# Calculated Debye temperature, elastic constant C12 and density of states near the Fermi level of crystals that contain iridium

Each row gives the Debye temperature, elastic constant C12 and density of states near the Fermi level of one of 10 crystals that contain iridium, as calculated with PBEsol in VASP 6.6.1.

```
crystal   structure  elastic Debye temperature (K)  C12 (GPa)  DOS within 0.2 eV of the Fermi level (states/eV per atom)
NbIrRu2      P4/mmm                         470.07     243.29                                                      0.909
AlCuIr2        P3m1                         399.15     154.94                                                      0.811
TiCu4Ir       F-43m                         371.42     143.40                                                      0.795
AgIr3        P4/mmm                         361.40     133.68                                                      0.750
TiIr3        I4/mmm                         437.77     238.25                                                      0.730
Hg2Ir        P4/mmm                         222.79      37.98                                                      0.480
TiAl2Ir       I-4m2                         398.40     145.10                                                      0.462
AlCuAgIr       P3m1                         340.94     123.24                                                      0.400
ZnIrRuSn       P4mm                         347.21     172.23                                                      0.376
CoIrSi4      P4/mmm                         392.13     119.26                                                      0.337
```

As a rule, a higher elastic constant C12 goes with a higher Debye temperature, though not in every case. An exception: ZnIrRuSn, with elastic constant C12 172.23 GPa, has a Debye temperature of 347.21 K, while CoIrSi4, with elastic constant C12 119.26 GPa, has 392.13 K. So ZnIrRuSn has the higher elastic constant C12, but its Debye temperature is lower. The highest elastic constant C12 in the table belongs to NbIrRu2 (243.29 GPa), the lowest to Hg2Ir (37.98 GPa).